## The band gap, formation energy and volume per atom of crystals of space group R3m

I ran PBE+D3(BJ) calculations in VASP for 9 crystals of space group R3m, and the table collects the resulting band gap, formation energy and volume per atom. No calculation lies behind the mean atomic mass. The formula fixes it.

| crystal | band gap (eV) | mean atomic mass (u) | formation energy (eV/atom) | volume per atom (Å³) |
|---|---|---|---|---|
| HgPbTe2 | 0.257 | 165.75 | -0.0445 | 37.6 |
| CaMgPBr | 1.880 | 43.82 | -1.3842 | 23.7 |
| Bi2Te2Se | 0.371 | 150.43 | -0.2735 | 31.6 |
| AlCuBrN | 0.000 | 46.11 | 0.0457 | 16.5 |
| CaMgPCl | 1.903 | 32.70 | -1.4543 | 22.5 |
| In4TeSeC2 | 0.000 | 86.23 | 0.4370 | 23.5 |
| GaSbTe3 | 0.000 | 114.86 | -0.1446 | 28.6 |
| CaMgPI | 1.826 | 55.56 | -1.2592 | 25.7 |
| LaZrBr2 | 0.000 | 97.49 | -1.1025 | 28.8 |

I see a general tendency for the formation energy to be lower when the band gap is larger. It is a tendency, not a law. The rule does not hold for HgPbTe2 compared with LaZrBr2. Its band gap is larger (0.257 eV versus 0.000 eV), but its formation energy is higher (-0.0445 eV/atom versus -1.1025 eV/atom). In the series CaMgPCl 1.903 eV, CaMgPBr 1.880 eV, CaMgPI 1.826 eV, one element is replaced by its heavier neighbour in the same group each time, and the band gap goes down each time. Band gaps from PBE+D3(BJ) tend to fall below the measured ones.